Computed shear modulus, transverse speed of sound and band gap for a set of crystals of space group Amm2

This table gives calculated shear modulus, transverse speed of sound and band gap for 10 crystals of space group Amm2. The method is r2SCAN, and the program is GPAW 26.7.0. The mean atomic mass in the table follows from the formula alone and needs no calculation.

<table>
<tr><th>crystal</th><th>shear modulus (GPa)</th><th>mean atomic mass (u)</th><th>transverse speed of sound (km/s)</th><th>band gap (eV)</th></tr>
<tr><td>Cd4Te3Se</td><td>15</td><td>113.9</td><td>1.62</td><td>0.82</td></tr>
<tr><td>ZnCd3Te3S</td><td>16</td><td>102.2</td><td>1.71</td><td>0.44</td></tr>
<tr><td>Cd4SeS3</td><td>17</td><td>78.1</td><td>1.85</td><td>1.27</td></tr>
<tr><td>Mg3ZnTeSe2S</td><td>19</td><td>57.0</td><td>2.30</td><td>1.44</td></tr>
<tr><td>Ga2In2AsP3</td><td>41</td><td>67.1</td><td>2.96</td><td>1.01</td></tr>
<tr><td>AlB3Sb4</td><td>62</td><td>68.3</td><td>3.36</td><td>0.19</td></tr>
<tr><td>Si3Ge5</td><td>46</td><td>55.9</td><td>3.38</td><td>0.00</td></tr>
<tr><td>Al2Ga2AsP3</td><td>51</td><td>45.2</td><td>3.81</td><td>1.71</td></tr>
<tr><td>Si5Ge2Sn</td><td>57</td><td>50.5</td><td>3.89</td><td>0.36</td></tr>
<tr><td>AlB3As4</td><td>87</td><td>44.9</td><td>4.34</td><td>0.74</td></tr>
</table>

The mean atomic mass and the transverse speed of sound tend to move in opposite directions: a higher mean atomic mass usually comes with a lower transverse speed of sound. AlB3Sb4 and Mg3ZnTeSe2S go against the tendency. With 68.3 u against 57.0 u, the mean atomic mass of AlB3Sb4 is higher, while its transverse speed of sound, 3.36 km/s, is higher than that of Mg3ZnTeSe2S, 2.30 km/s. AlB3As4 has the highest transverse speed of sound in the table, 4.34 km/s, and Cd4Te3Se has the lowest, at 1.62 km/s.